For 15 crystals of space group P2/c, the table shows the volume per atom and formation energy. These were obtained from PBE calculations in CP2K 2026.2. The mean atomic mass depends only on the formula, not on the calculations.

| crystal | volume per atom (Å³) | formation energy (eV/atom) | mean atomic mass (u) |
|---|---|---|---|
| HfWSi4 | 14.9 | −0.345 | 79.1 |
| ZrTiO4 | 13.2 | −3.209 | 33.8 |
| SnPbP2 | 28.3 | 0.033 | 97.0 |
| PdSn2Pb2 | 27.2 | −0.157 | 151.6 |
| HfTiO4 | 12.8 | −3.324 | 48.4 |
| YTaO4 | 12.5 | −3.346 | 55.6 |
| GeSn | 24.5 | 0.180 | 95.7 |
| HfTiSi4 | 15.2 | −0.524 | 56.4 |
| TiTaSi4 | 14.4 | −0.495 | 56.9 |
| HfSnO4 | 14.2 | −2.470 | 60.2 |
| LaSiGe | 23.4 | −0.628 | 79.9 |
| NbSnO4 | 13.1 | −1.999 | 45.9 |
| ZrHfSi4 | 16.4 | −0.551 | 63.7 |
| WGeO4 | 14.5 | −1.816 | 53.4 |
| HfTaSi4 | 15.4 | −0.493 | 78.6 |

The table shows a link between the two properties. A higher mean atomic mass mostly comes with a larger volume per atom. YTaO4 does not fit the pattern when set beside ZrTiO4. Its mean atomic mass is higher (55.6 u against 33.8 u). Its volume per atom is smaller (12.5 Å³ against 13.2 Å³). The same holds for HfWSi4 and ZrHfSi4. The mean atomic mass of HfWSi4 is 79.1 u, and that of ZrHfSi4 is 63.7 u. So HfWSi4 has the higher mean atomic mass. But the volume per atom of HfWSi4 is smaller, with 14.9 Å³ against 16.4 Å³. If only the 6 crystals that contain oxygen are counted, the mean volume per atom is 13.4 Å³. The other crystals give a mean of 20.0 Å³. The volume per atom is largest for SnPbP2, with 28.3 Å³. It is smallest for YTaO4, with 12.5 Å³. For HfWSi4 and LaSiGe, the mean atomic mass is nearly the same, 79.1 u against 79.9 u. The volume per atom differs clearly, 14.9 Å³ against 23.4 Å³.